**Table: densities of states near the Fermi level for crystals that contain iridium**

Runs with r2SCAN in Quantum ESPRESSO 7.5 give the densities of states near the Fermi level of 8 crystals that contain iridium shown below. These calculations use structures relaxed earlier with PBEsol. The formula alone fixes the mean atomic mass, so no calculation enters that column.

```
crystal      structure  mean atomic mass (u)  DOS within 0.2 eV of the Fermi level (states/eV per atom)
IrMo3            Pm-3n                120.02                                                       1.07
Co3Ir             Pmm2                 92.25                                                       0.80
NiIrSi    half-Heusler                 93.00                                                       0.76
Co2NiIr         P4/mmm                 92.19                                                       0.74
Ir5Re3            Pmm2                189.97                                                       0.66
CoIrRuW           Pmmm                134.02                                                       0.48
NbCoNiIr          Pmmm                100.69                                                       0.34
NiIrSi4         P4/mmm                 60.54                                                       0.17
```

The highest density of states near the Fermi level belongs to IrMo3 (1.07 states/eV per atom), the lowest to NiIrSi4 (0.17 states/eV per atom). In this set, densities of states near the Fermi level do not follow mean atomic masses in any clear way. Splitting the table gives a mean density of states near the Fermi level of 0.50 states/eV per atom for the 4 crystals that contain nickel and 0.75 states/eV per atom for the rest.